## Calculated band gaps for crystals that contain tellurium

I ran PBE0@PBE calculations in GPAW for 10 crystals that contain tellurium, and the table collects the resulting band gaps. Before these calculations, I had relaxed the crystal structures with r2SCAN+rVV10. I include the mean atomic mass for reference. It depends only on the formula.

```
crystal      structure  band gap (eV)  mean atomic mass (u)
WMo3Te7Se         P3m1           1.61                120.32
Ge2Sn2Te3Se         Pm           1.33                105.56
Mo4Te7Se          P3m1           1.48                113.00
WTe2          P6_3/mmc           1.88                146.35
Ge3SnTeSe3          Pm           1.55                 87.64
W3MoTe8          P-6m2           1.89                139.02
Ge4TeSe3            Pm           1.54                 81.88
Ge2Bi2Te5        P-3m1           1.56                133.47
GeBi2Sb2Te7       P3m1           1.16                135.61
Ge4TeSe2S           Cm           1.89                 76.02
```

There is no obvious pattern connecting the mean atomic mass with the band gap in this set. For Ge2Bi2Te5 and GeBi2Sb2Te7, the mean atomic masses of 133.47 u and 135.61 u are practically the same, while the band gaps of 1.56 eV and 1.16 eV differ clearly.